**Fermi velocity and density of states near the Fermi level results for crystals that contain nitrogen**

The following Fermi velocity and density of states near the Fermi level values were obtained from VASP calculations with SCAN. The set comprised 10 crystals that contain nitrogen. The structures were not relaxed in these runs. They had been relaxed earlier with r2SCAN. Unlike the other columns, the mean atomic mass came directly from the composition.

```
crystal,mean atomic mass (u),mean Fermi velocity (×10⁵ m/s),DOS within 0.2 eV of the Fermi level (states/eV per atom)
Pt2IN (P-4m2),133,2.642,0.38
WN (wurtzite),99,4.182,0.66
ZrMoN2 (R-3m),54,4.963,0.49
ZrTiN2 (R-3m),42,6.866,0.39
TiAlN2 (R-3m),26,5.066,0.32
TaNbCN (P3m1),75,3.947,0.49
ZnCuIN (R3m),67,3.000,0.74
TiVN2 (R-3m),32,4.712,0.53
ZrMoCN (R3m),53,5.033,0.37
TiNbN2 (R-3m),42,7.283,0.41
```

The highest Fermi velocity in the table belonged to TiNbN2, at 7.283 ×10⁵ m/s, and the lowest to Pt2IN, at 2.642 ×10⁵ m/s. As a rule, where the Fermi velocity was higher, the mean atomic mass was lower. The trend did not hold for WN compared with ZnCuIN. Although WN had the higher Fermi velocity (4.182 ×10⁵ m/s versus 3.000 ×10⁵ m/s), its mean atomic mass (99 u) was higher than that of ZnCuIN (67 u). Averaged over the 4 crystals that contain titanium, the Fermi velocity was 5.982 ×10⁵ m/s. For the rest it was 3.961 ×10⁵ m/s.